**Values of band gaps for a set of crystals that contain antimony**

Here are 13 crystals that contain antimony with their band gaps, calculated with r2SCAN using GPAW. For the geometries, I used structures relaxed with PBE. As for the mean atomic mass, that is taken from the formula rather than calculated.

| crystal | structure | band gap (eV) | mean atomic mass (u) |
|---|---|---|---|
| Al4SbAsP2 | Pmm2 | 0.87 | 45.8 |
| Al4SbAs3 | Pmm2 | 1.21 | 56.8 |
| AlGaSbAs | I2_12_12_1 | 0.95 | 73.3 |
| Ta3SbO10 | Pmm2 | 1.39 | 58.9 |
| GaSb | P4/mmm | 0.00 | 95.7 |
| GaInSbP | P3m1 | 0.00 | 84.3 |
| GaInSb2 | P3m1 | 0.00 | 107.0 |
| AlGaSbP | P3m1 | 0.00 | 62.4 |
| K3Sb | P6_3/mmc | 0.76 | 59.8 |
| Cd4B3SbO10 | Cm | 2.07 | 42.4 |
| In2BSb2P | P3m1 | 0.00 | 85.8 |
| Al2SbAs | Pmc2_1 | 1.27 | 62.7 |
| NbFeSb | half-Heusler | 0.75 | 90.2 |

Although AlGaSbP and Al2SbAs are nearly matched in mean atomic mass (62.4 u and 62.7 u), their band gap is quite different, 0.00 eV for AlGaSbP and 1.27 eV for Al2SbAs. Where the mean atomic mass is higher, the band gap tends to be smaller.

Al2SbAs and Al4SbAsP2 go the other way. The mean atomic mass is 62.7 u for Al2SbAs and 45.8 u for Al4SbAsP2, so higher for Al2SbAs, but the band gap of Al2SbAs is larger, 1.27 eV against 0.87 eV. A mean band gap of 0.00 eV holds for the 3 crystals that contain indium, compared with 0.93 eV for the others.